Computed static permittivity, lattice parameter b, volume per atom and maximum zone-centre phonon frequency without LO shift for crystals of space group P2_1/c that contain oxygen

Here are the calculated static permittivity, lattice parameter b, volume per atom and maximum zone-centre phonon frequency without LO shift of 7 crystals of space group P2_1/c that contain oxygen. Method: PBEsol, run in Quantum ESPRESSO.

```
crystal  static relative permittivity  b (Å)  volume per atom (Å³)  max. phonon at Γ, no LO shift (cm⁻¹)
NaCO2                            5.72  5.265                11.921                                1650.0
ZrO2                            20.54  5.212                11.630                                 737.6
TiO2                            27.32  4.863                 9.548                                 780.8
ZrHfO4                          30.70  4.838                12.589                                 780.2
HfSnO4                          19.48  4.797                12.364                                 763.4
SnSiO4                          15.48  4.552                 9.836                                 819.5
LiBO2                            5.34  4.366                 9.315                                1468.5
```

In most cases, the crystal with the higher static permittivity has the lower maximum zone-centre phonon frequency without LO shift. TiO2 and HfSnO4 break the trend. With 27.32, the static permittivity of TiO2 is higher than the 19.48 of HfSnO4. The maximum zone-centre phonon frequency without LO shift of TiO2 is higher, though: 780.8 cm⁻¹ against 763.4 cm⁻¹. The static permittivity is highest for ZrHfO4, with 30.70, and lowest for LiBO2, with 5.34.